**Computed band gap, electron affinity and mean nearest-neighbour distance for a set of sheets that contain tellurium**

Here we compare 9 sheets that contain tellurium in terms of their band gap, electron affinity and mean nearest-neighbour distance. The values were computed with PBE, using CP2K.

```
crystal        band gap (eV)  electron affinity (eV)  mean nearest-neighbour distance (Å)
GeSnSb4Te4Se4           0.29                    4.79                                2.905
VTe2                    0.34                    4.68                                2.733
ZrHf2TeSe5              0.19                    5.04                                2.705
Sb2Te2S                 0.74                    4.40                                2.977
ZrHf2TeSe4S             0.19                    5.04                                2.662
BiSb3Te4SeS             0.68                    4.48                                2.989
Hf6Te5SeS6              0.50                    4.94                                2.640
Bi4Sb2Te9               0.66                    3.78                                3.098
GaTeCl                  2.26                    4.35                                2.354
```

It is instructive to look at Sb2Te2S and GaTeCl. Their electron affinity hardly differs (4.40 eV, 4.35 eV), but the band gap of Sb2Te2S is 0.74 eV and that of GaTeCl is 2.26 eV. There is a general tendency for the band gap to be smaller where the electron affinity is larger. The tendency breaks down for Sb2Te2S and Bi4Sb2Te9: Sb2Te2S has the larger electron affinity of the two (4.40 eV against 3.78 eV), yet its band gap (0.74 eV) is larger than that of Bi4Sb2Te9 (0.66 eV).